For 18 crystals that contain selenium, the density and mean nearest-neighbour distance given here come from r2SCAN calculations run in GPAW 26.7.0. The mean atomic mass needs no calculation of the crystal and is derived from the formula alone.

| crystal | structure | density (g/cm³) | mean nearest-neighbour distance (Å) | mean atomic mass (u) |
|---|---|---|---|---|
| VCu3Se3S | R3m | 5.0 | 2.2864 | 64 |
| AlCuSeS | Pmm2 | 4.2 | 2.3154 | 50 |
| Al4Cu4TeSe3S4 | P1 | 4.3 | 2.3430 | 53 |
| Li2HgSiTeSe3 | Cm | 4.9 | 2.4289 | 76 |
| ZnSe | P6_3mc | 5.3 | 2.4458 | 72 |
| Zn2TeSe | P3m1 | 5.5 | 2.4989 | 84 |
| Ti5Se2S2 | C2/m | 4.9 | 2.5067 | 51 |
| Cd4SeS3 | Pm | 5.0 | 2.5537 | 78 |
| In3CuAs2Se2 | P-4m2 | 5.6 | 2.5577 | 89 |
| Y2ZnSe4 | spinel | 5.0 | 2.5984 | 80 |
| ZnHg4Te4Se | I-4 | 7.4 | 2.6717 | 146 |
| Cd6Te4SeS | P3 | 5.6 | 2.6813 | 108 |
| Mg4Te3Se | P-4m2 | 3.7 | 2.7236 | 70 |
| GaSe | rock salt | 6.1 | 2.7287 | 74 |
| Ba2ScNbSe6 | Fm-3m | 5.3 | 2.7816 | 89 |
| Cd2TeSe | P4/nmm | 7.0 | 2.8243 | 108 |
| MgPb2Se2S | P3m1 | 6.8 | 2.8834 | 105 |
| YTlSe2 | R-3m | 6.5 | 2.9876 | 113 |

In general, the mean atomic mass is higher where the mean nearest-neighbour distance is larger. The tendency does not hold for Mg4Te3Se and Zn2TeSe. With a larger mean nearest-neighbour distance (2.7236 Å against 2.4989 Å), Mg4Te3Se still has a lower mean atomic mass (70 u against 84 u).